# The band gap and formation energy of crystals of space group P4/nmm that contain bromine

Collected here are the band gap and formation energy of 10 crystals of space group P4/nmm that contain bromine, as obtained from PBE calculations in GPAW. Unlike the other columns, the mean atomic mass is not calculated but follows directly from the formula.

| crystal | band gap (eV) | formation energy (eV/atom) | mean atomic mass (u) |
|---|---|---|---|
| Ag2IBr | 0.763 | -0.3285 | 106 |
| CrBrCl | 0.000 | -0.4370 | 56 |
| HfBrCl | 0.000 | -0.6121 | 98 |
| ZrBrCl | 0.000 | -0.8763 | 69 |
| TiBrCl | 0.874 | -1.0457 | 54 |
| SrAgSeBr | 0.711 | -1.2443 | 89 |
| CsLiBr2 | 4.131 | -1.7639 | 75 |
| CsLiBrCl | 4.140 | -1.8429 | 64 |
| PBrF4 | 2.260 | -1.8659 | 31 |
| BaBrCl | 4.402 | -2.4630 | 84 |

In most cases, a crystal with a larger band gap has a lower formation energy. Ag2IBr and ZrBrCl run against this tendency: the band gap of Ag2IBr is larger (0.763 eV against 0.000 eV), yet its formation energy is higher (-0.3285 eV/atom against -0.8763 eV/atom).